Calculated density of states near the Fermi level and work function of films with (100) faces

The table lists the density of states near the Fermi level and work function of 14 films with (100) faces, calculated with PBE in Quantum ESPRESSO. All calculations start from structures relaxed with PBEsol.

\begin{tabular}{lrrrr}
\hline
crystal & crystal structure & film & DOS within 0.2 eV of the Fermi level (states/eV per atom) & work function (eV) \\
\hline
Co3Cu(100) & I4/mmm & 7.0 Å & 1.127 & 4.701 \\
FeNi3Pt(100) & – & 7 Å, Pt at the surface & 1.102 & 5.130 \\
TiSiGe(100) & Fdd2 & 6.1 Å & 0.754 & 4.000 \\
NiSi(100) & Pnma & 5.1 Å & 0.739 & 4.894 \\
BaNi2As2(100) & I4/mmm & 12.2 Å & 0.670 & 3.598 \\
RuO2(100) & rutile & 11.2 Å & 0.582 & 5.625 \\
ZrSi(100) & Pnma & 10.4 Å & 0.539 & 2.685 \\
ZrHfSi2(100) & Pmn2\_1 & 7.5 Å & 0.451 & 3.550 \\
Sn4Pb(100) & I-4m2 & 7.0 Å & 0.402 & 4.026 \\
PdSi(100) & Pnma & 11.1 Å & 0.367 & 4.804 \\
CrO2(100) & – & 9 Å, O at the surface & 0.358 & 5.982 \\
Cu3Si(100) & – & 7 Å, Cu at the surface & 0.261 & 4.590 \\
Ba2CuO3(100) & Immm & 7.6 Å & 0.229 & 2.065 \\
CoNiSi4(100) & C2/m & 18.5 Å & 0.196 & 4.893 \\
\hline
\end{tabular}

Across the table the work function ranges from 2.065 eV for Ba2CuO3(100) to 5.982 eV for CrO2(100). The work function varies without a clear pattern when the crystals are ordered by density of states near the Fermi level.